Calculations with r2SCAN+rVV10 in VASP provided the densities of states near the Fermi level of the 11 crystals that contain niobium listed here. All calculations start from structures relaxed with r2SCAN. Only the chemical formula is needed for the mean atomic mass, so it is not a result of the calculations.

| crystal | structure | DOS within 0.2 eV of the Fermi level (states/eV per atom) | mean atomic mass (u) |
|---|---|---|---|
| NbSiGeO6 | P2 | 0.2 | 32.2 |
| NbO2 | rutile | 0.5 | 41.6 |
| NbAl3 | I4/mmm | 0.1 | 43.5 |
| TiNb2CN2 | P3m1 | 0.4 | 45.6 |
| Nb2AsC | P6_3/mmc | 0.3 | 68.2 |
| TiTa2NbC4 | P2/m | 0.3 | 68.8 |
| Nb6AlSnC2 | Fm-3m | 1.4 | 72.7 |
| NbMo2 | P-3m1 | 0.5 | 94.9 |
| Nb6InSn | Pm-3 | 1.4 | 98.9 |
| NbRh6Mo | P-6m2 | 0.7 | 100.8 |
| NbIr6Mo | P-6m2 | 0.5 | 167.8 |

The density of states near the Fermi level and the mean atomic mass tend to rise together: a higher density of states near the Fermi level usually comes with a higher mean atomic mass. NbO2 does not follow this tendency: its density of states near the Fermi level is higher than that of TiTa2NbC4 (0.5 states/eV per atom compared with 0.3 states/eV per atom), yet its mean atomic mass is lower (41.6 u compared with 68.8 u). The comparison of Nb6AlSnC2 with NbIr6Mo likewise departs from the trend: with a higher density of states near the Fermi level of 1.4 states/eV per atom against 0.5 states/eV per atom, Nb6AlSnC2 still has a lower mean atomic mass, 72.7 u compared with 167.8 u.